The table lists surface energy and mean nearest-neighbour distance for 17 films with (100) faces, calculated with MACE-MPA-0 in MACE 0.3.16.

```
crystal	crystal structure	film	surface energy (J/m²)	mean nearest-neighbour distance (Å)
TiSi(100)	Pnma	9.7 Å	2.29	2.440
TiNbO4(100)	Cmmm	9.9 Å	0.64	1.946
Al2AsP(100)	Pmn2_1	9.9 Å	0.74	2.366
MgTa2O6(100)	P4_2/mnm	4.7 Å	0.96	1.898
MoSiGe(100)	Pmn2_1	8.4 Å	2.09	2.543
VO2(100)	C2/m	11.5 Å	0.74	1.840
AlGa4As5(100)	Imm2	8.1 Å	0.58	2.464
ThCo2As2(100)	P4/nmm	4.1 Å	1.08	2.382
BaCuRuAs2(100)	I-4m2	6.2 Å	0.73	2.549
Cd2SeS(100)	Pmn2_1	4.2 Å	0.23	2.528
TaNbN2(100)	Imm2	7.3 Å	2.57	2.134
MgZn5O6(100)	C2	9.7 Å	0.94	1.955
FeCl2(100)	rutile	11.9 Å	-0.07	2.378
HfVO4(100)	P-42_1m	4.7 Å	0.84	1.857
LaNiBN(100)	P4/nmm	3.8 Å	1.21	1.802
Ti2O3(100)	Pnma	3.9 Å	0.68	1.970
HfTiC(100)	Cmmm	7.1 Å	1.98	2.126
```

TaNbN2(100) has the highest surface energy (2.57 J/m²), FeCl2(100) the lowest surface energy (-0.07 J/m²). These entries show no clear dependence of the surface energy on the mean nearest-neighbour distance. For MoSiGe(100) the mean nearest-neighbour distance is 2.543 Å and the surface energy 2.09 J/m², for Cd2SeS(100) they are 2.528 Å and 0.23 J/m². Similar mean nearest-neighbour distance, clearly different surface energy.